Calculated lattice parameter c and volume per atom of crystals of the WC type

Below are the lattice parameter c and volume per atom of 10 crystals of the WC type. They were calculated with PBEsol. The program was VASP. The mean atomic mass is fixed by the composition. It was not calculated.

```
crystal   c (Å)  volume per atom (Å³)  mean atomic mass (u)
BN       2.2192                  5.80                  12.4
AlN      2.5687                  8.83                  20.5
GaN      2.6570                  9.96                  41.9
ZnAl     4.6184                 15.45                  46.2
ZrS      3.4285                 17.30                  61.6
AlRh     3.8321                 13.85                  64.9
TiNb     4.8322                 17.26                  70.4
CuIr     4.2737                 13.05                 127.9
AuPd     4.6563                 15.78                 151.7
CdPb     5.2914                 26.30                 159.8
```

In most cases, the crystal with the larger lattice parameter c also has the larger volume per atom. ZnAl and ZrS go against this tendency. The lattice parameter c of ZnAl is larger, at 4.6184 Å against 3.4285 Å. Yet its volume per atom is smaller, at 15.45 Å³ against 17.30 Å³. Of the crystals in the table, 3 contain nitrogen. For these, the volume per atom averages 8.20 Å³. For the rest, it averages 17.00 Å³.